This table brings together 19 crystals that contain arsenic and their estimated Vickers hardness, Poisson's ratio, minimum optical phonon frequency and Debye temperature. The numbers come from PBE calculations run in VASP.

\begin{tabular}{lrrrr}
\hline
crystal & estimated Vickers hardness (GPa) & Poisson's ratio & min. optical phonon at Γ (cm⁻¹) & elastic Debye temperature (K) \\
\hline
In5Sb2As2P (R3m) & 2.5 & 0.3357 & 26.92 & 186.1 \\
GaInAsN (I2\_12\_12\_1) & 5.9 & 0.2920 & 77.24 & 320.9 \\
In6SbAs2P3 (P31m) & 3.8 & 0.2847 & 42.80 & 242.8 \\
In4SbAsP2 (Amm2) & 3.8 & 0.2815 & 33.91 & 239.7 \\
In5AsP4 (Imm2) & 4.6 & 0.2812 & 48.07 & 278.3 \\
AlIn4As5 (Cm) & 4.2 & 0.2787 & 46.16 & 253.9 \\
Al2In3As4P (R3m) & 4.6 & 0.2719 & 33.46 & 288.1 \\
Al2SbAs (P3m1) & 4.9 & 0.2594 & 55.82 & 318.2 \\
Al3SbAsP (Imm2) & 5.6 & 0.2584 & 72.87 & 372.0 \\
Al3SbAsP (Cm) & 5.7 & 0.2563 & 77.86 & 373.9 \\
Al3SbAsP (P3m1) & 5.6 & 0.2555 & 54.81 & 371.2 \\
Al7As5P2 (R3m) & 6.3 & 0.2552 & 42.25 & 417.8 \\
Al3SbAs2 (Imm2) & 5.3 & 0.2543 & 74.83 & 342.1 \\
Al4GaAs4P (R3m) & 6.3 & 0.2496 & 48.27 & 390.5 \\
GaAlAs2 (P-4m2) & 6.1 & 0.2406 & 86.31 & 351.0 \\
Ga4SbAsP2 (Amm2) & 6.0 & 0.2343 & 50.24 & 334.2 \\
Ga5Sb2As2P (Imm2) & 5.4 & 0.2319 & 51.07 & 299.8 \\
GaAs (wurtzite) & 6.0 & 0.2280 & 56.13 & 322.1 \\
Ga3SbAsP (Cm) & 5.8 & 0.2277 & 63.10 & 317.7 \\
\hline
\end{tabular}

The estimated Vickers hardness and the Poisson's ratio mostly pull in opposite directions here: a higher estimated Vickers hardness usually comes with a lower Poisson's ratio. GaInAsN goes against this: its estimated Vickers hardness is higher than that of Al2SbAs (5.9 GPa against 4.9 GPa), yet its Poisson's ratio is higher (0.2920 against 0.2594). On average, the Poisson's ratio is 0.2894 for the 7 crystals that contain indium and 0.2459 for the rest. The estimated Vickers hardness of GaInAsN, 5.9 GPa, is very close to that of Ga3SbAsP, 5.8 GPa. Their Poisson's ratio is not: 0.2920 for GaInAsN and 0.2277 for Ga3SbAsP. Looking down the Poisson's ratio column, the largest value belongs to In5Sb2As2P (0.3357) and the smallest to Ga3SbAsP (0.2277).